For each of 16 crystals that contain aluminium, the shear modulus and mean nearest-neighbour distance were calculated with EAM, using LAMMPS, and are entered in the table.

```
crystal	structure	shear modulus (GPa)	mean nearest-neighbour distance (Å)
Al7Ag	Fm-3m	27	2.8662
TaAl10W	P312	19	2.8550
MgAl7	P-6m2	16	2.8481
Al6Ag	C2/m	26	2.8476
Al7Ag	P-6m2	26	2.8346
Al5Cu	R-3c	32	2.8058
Al6CuAg	P4/mmm	35	2.8004
Al7Pt	Cmmm	41	2.7988
Al2CuAg2	C2/m	37	2.7867
Al2CuAg2	R3m	34	2.7592
Al2CuAg	R3m	35	2.7377
Al2Cu2Ag	R3m	35	2.7218
AlCu5	P2/m	53	2.5463
AlCo2Cu	P3m1	37	2.5154
Al4Ni3	C2/m	42	2.3958
Al2CoNi	P2_1	75	2.3833
```

There is a general tendency here for a higher shear modulus to go with a smaller mean nearest-neighbour distance. Al7Pt goes against this: its shear modulus is higher than that of Al2Cu2Ag (41 GPa against 35 GPa), yet its mean nearest-neighbour distance of 2.7988 Å is larger than the 2.7218 Å of Al2Cu2Ag. Al7Ag (Fm-3m) and MgAl7 likewise break the pattern. Although the shear modulus of Al7Ag (Fm-3m) is higher (27 GPa against 16 GPa), its mean nearest-neighbour distance is larger (2.8662 Å against 2.8481 Å).